## The calculated work function, surface energy and density of states near the Fermi level of a set of films with (010) faces that contain molybdenum

Here are 10 films with (010) faces that contain molybdenum, each with its work function, surface energy and density of states near the Fermi level as calculated using PBEsol in VASP.

| crystal | crystal structure | film | work function (eV) | surface energy (J/m²) | DOS within 0.2 eV of the Fermi level (states/eV per atom) |
|---|---|---|---|---|---|
| WMoO5(010) | Amm2 | 9.3 Å | 3.996 | 0.9 | 0.313 |
| Zr3Ru2MoSi3(010) | Amm2 | 5.9 Å | 3.998 | 2.7 | 0.888 |
| HfMoSi(010) | Pnma | 6.9 Å | 4.033 | 2.8 | 0.591 |
| WMoSi3Ge(010) | Amm2 | 6.9 Å | 4.354 | 2.3 | 0.666 |
| TaV2MoC4(010) | C2/m | 4.5 Å | 4.403 | 3.3 | 0.694 |
| Nb2WMo(010) | Cmmm | 4.5 Å | 4.605 | 2.8 | 1.079 |
| NbW2Mo2(010) | Fmm2 | 9.0 Å | 4.730 | 3.2 | 0.831 |
| TaMo(010) | Cmmm | 9.2 Å | 4.764 | 2.8 | 0.797 |
| W3Mo(010) | Immm | 8.9 Å | 4.844 | 3.5 | 0.766 |
| WMo2(010) | Cmmm | 6.7 Å | 4.899 | 3.4 | 0.854 |

As a loose trend, the surface energy is higher in those crystals whose work function is larger. One pair that breaks the pattern is TaMo(010) and TaV2MoC4(010). Although TaMo(010) has a larger work function (4.764 eV, compared with 4.403 eV for TaV2MoC4(010)), its surface energy is lower (2.8 J/m², compared with 3.3 J/m²).